## Worked example on films that contain iron: net spin moment per atom and density of states near the Fermi level

The table below listed the net spin moment per atom and density of states near the Fermi level of 14 films that contain iron, all calculated with LDA in GPAW. The structures used here had first been relaxed with a different method, PBEsol.

```
crystal,crystal structure,film,net moment per atom (μB),DOS within 0.2 eV of the Fermi level (states/eV per atom)
FeCoMoB4(001),–,"12 Å, Fe at the surface",0.2,0.423
FeCo2NiB4(010),–,"8 Å, Ni at the surface",0.1,0.694
FeSn2(101),I4/mcm,10.2 Å,0.5,0.746
Fe2As(001),P4/nmm,5.8 Å,1.2,0.774
CaFe2P2(100),I4/mmm,5.7 Å,0.1,0.886
AlFe2B2(100),Cmmm,5.8 Å,0.3,0.889
TiMnFe2Sb2(110),–,"8 Å, Mn at the surface",0.4,0.962
TiFeSb(110),–,"8 Å, Ti at the surface",0.2,0.977
CaFe2As2(100),I4/mmm,5.9 Å,0.6,0.985
FePt(110),P4/mmm,3.8 Å,1.8,1.006
Fe3Co(010),Cmmm,5.9 Å,2.3,1.040
Fe2TeSe(100),Pmmn,5.8 Å,0.8,1.129
FeSe(10-10),NiAs type,12.9 Å,0.9,1.176
FeCo2(11-20),P-6m2,3.7 Å,2.1,1.202
```

On the whole, the density of states near the Fermi level was higher where the net spin moment per atom was larger. For Fe2As(001) compared with TiFeSb(110), the tendency was reversed. The net spin moment per atom was 1.2 μB against 0.2 μB, while the density of states near the Fermi level was 0.774 states/eV per atom against 0.977 states/eV per atom, so Fe2As(001) had the larger net spin moment per atom and still the lower density of states near the Fermi level.